### Young's modulus and lattice parameter a of crystals with the Heusler structure

The table covers 18 crystals with the Heusler structure. Its columns give the Young's modulus and lattice parameter a, computed with r2SCAN in VASP.

```
crystal  Young's modulus (GPa)  a (Å)
Cs2BrCl                  23.75  8.476
LaTlHg2                  30.99  7.536
LaCdHg2                  47.40  7.391
LaAlHg2                   8.41  7.312
MgScAg2                  82.67  6.712
MgAlAg2                  99.70  6.454
MnPd2Sn                  93.97  6.396
TiRu2Sn                 306.98  6.255
ZrFe2Sn                 287.90  6.199
FeRu2Sn                 261.50  6.190
NbAlRu2                 340.83  6.155
MgNi2Sb                 125.91  6.110
FeCo2Pb                 154.33  6.079
ZrGaCo2                 209.98  6.026
FeNi2Sb                 110.63  5.975
MnCo2Sb                 228.95  5.974
V2FeMo                  304.35  5.909
NbAlFe2                 357.39  5.873
```

Crystals with a higher Young's modulus tend to have a smaller lattice parameter a. The rule is not strict. TiRu2Sn and FeNi2Sb break the pattern. With 306.98 GPa against 110.63 GPa, TiRu2Sn has the higher Young's modulus. Its lattice parameter a of 6.255 Å is larger than the 5.975 Å of FeNi2Sb.

The same happens with NbAlRu2 and MnCo2Sb. Of the two, NbAlRu2 has the higher Young's modulus: 340.83 GPa as against 228.95 GPa. But the lattice parameter a of NbAlRu2 is larger than that of MnCo2Sb, at 6.155 Å as against 5.974 Å. Split the table in two. The 3 crystals that contain mercury have a mean Young's modulus of 28.93 GPa. The others have a mean of 199.26 GPa.